**Computed maximum zone-centre phonon frequency without LO shift, elastic constant C12 and elastic constant C44 across crystals that contain manganese**

The table covers 17 crystals that contain manganese. Each row gives maximum zone-centre phonon frequency without LO shift, elastic constant C12 and elastic constant C44 as calculated with MACE-MPA-0, using MACE.

```
crystal	structure	max. phonon at Γ, no LO shift (cm⁻¹)	C12 (GPa)	C44 (GPa)
TiMnCu2S4	I-42m	371.2	63.28	23.99
LaMg2Mn	P4/mmm	205.8	18.37	41.87
Ba2MnNiO6	P4/mmm	423.2	51.43	74.31
MnFe3N	P4/mmm	629.0	125.22	99.94
MnCo2Ni2Pt2Ru	P4/mmm	250.1	170.15	123.08
MnFeCo3Ni3	R-3m	280.5	122.62	80.70
SrMnPb2	I4/mmm	150.8	23.07	12.30
Mg2Mn3AlSe8	R-3m	299.6	46.47	14.81
MnCoNi	P3m1	225.7	105.14	47.20
TiMn4Al8	I4/mmm	345.9	28.95	62.81
MnPtGe	P4_2/mmc	213.8	89.34	29.32
VMn3	Cu3Au type	175.0	140.07	84.92
SrMnSn2	I4/mmm	171.4	20.84	17.56
MnNi3Pt3Ru	P4mm	232.8	177.48	121.47
Mn2CdSiO6	P-3m1	666.5	161.36	42.83
Mn2BiSbO6	R3	482.3	135.74	19.43
Mn3AlPt4	Im-3m	244.3	212.49	111.95
```

- SrMnPb2 has the lowest elastic constant C44, 12.30 GPa, and MnCo2Ni2Pt2Ru the highest, 123.08 GPa.
- On the whole, the elastic constant C12 rises with the elastic constant C44: where the elastic constant C44 is higher, the elastic constant C12 tends to be higher too.
- Against this tendency, Ba2MnNiO6 has a higher elastic constant C44 than Mn2BiSbO6 (74.31 GPa against 19.43 GPa) and yet a lower elastic constant C12 (51.43 GPa against 135.74 GPa).
- The crystals that contain platinum (4 of them) have a mean elastic constant C44 of 96.45 GPa, the others one of 47.90 GPa.